Calculations with r2SCAN in GPAW 26.7.0 give the formation energy and volume per atom of the 15 crystals of four elements shown in the table. The mean atomic mass is not a result of the calculations. It follows directly from the chemical formula.

<table>
<tr><th>crystal</th><th>structure</th><th>formation energy (eV/atom)</th><th>volume per atom (Å³)</th><th>mean atomic mass (u)</th></tr>
<tr><td>Ge4TeSe2S</td><td>P4/mmm</td><td>−0.08</td><td>22.6</td><td>76</td></tr>
<tr><td>NaLaZr2O6</td><td>P4/mmm</td><td>−3.44</td><td>13.9</td><td>44</td></tr>
<tr><td>GaInSbAs</td><td>Pm</td><td>−0.29</td><td>28.6</td><td>95</td></tr>
<tr><td>ScAlIn2N4</td><td>I-4m2</td><td>−0.71</td><td>11.3</td><td>45</td></tr>
<tr><td>Hf2Si2SO7</td><td>Cm</td><td>−2.98</td><td>12.2</td><td>46</td></tr>
<tr><td>AgAu2PSe4</td><td>I-42m</td><td>0.00</td><td>24.9</td><td>106</td></tr>
<tr><td>Rb2PbPBr</td><td>Cmmm</td><td>−0.73</td><td>38.9</td><td>98</td></tr>
<tr><td>Si3Ge2SnC2</td><td>Amm2</td><td>0.42</td><td>16.4</td><td>47</td></tr>
<tr><td>La2Zn6Ge2Sn</td><td>Amm2</td><td>−0.47</td><td>20.1</td><td>85</td></tr>
<tr><td>TiWCN</td><td>R3m</td><td>−0.79</td><td>10.1</td><td>64</td></tr>
<tr><td>NaCu4Se2S2</td><td>P3m1</td><td>−0.43</td><td>18.1</td><td>55</td></tr>
<tr><td>HfTi2SiO8</td><td>Immm</td><td>−3.21</td><td>10.3</td><td>36</td></tr>
<tr><td>TiRuCN</td><td>P3m1</td><td>−0.47</td><td>10.0</td><td>44</td></tr>
<tr><td>Al2InSbP2</td><td>I-4m2</td><td>−0.43</td><td>25.0</td><td>59</td></tr>
<tr><td>Cs2Pd2PtSe4</td><td>Fmmm</td><td>−0.86</td><td>29.6</td><td>110</td></tr>
</table>

A larger volume per atom mostly goes with a higher mean atomic mass in this table. An exception: NaLaZr2O6 has a larger volume per atom than TiWCN (13.9 Å³ and 10.1 Å³), but the mean atomic mass of NaLaZr2O6, 44 u, is lower than that of TiWCN, 64 u.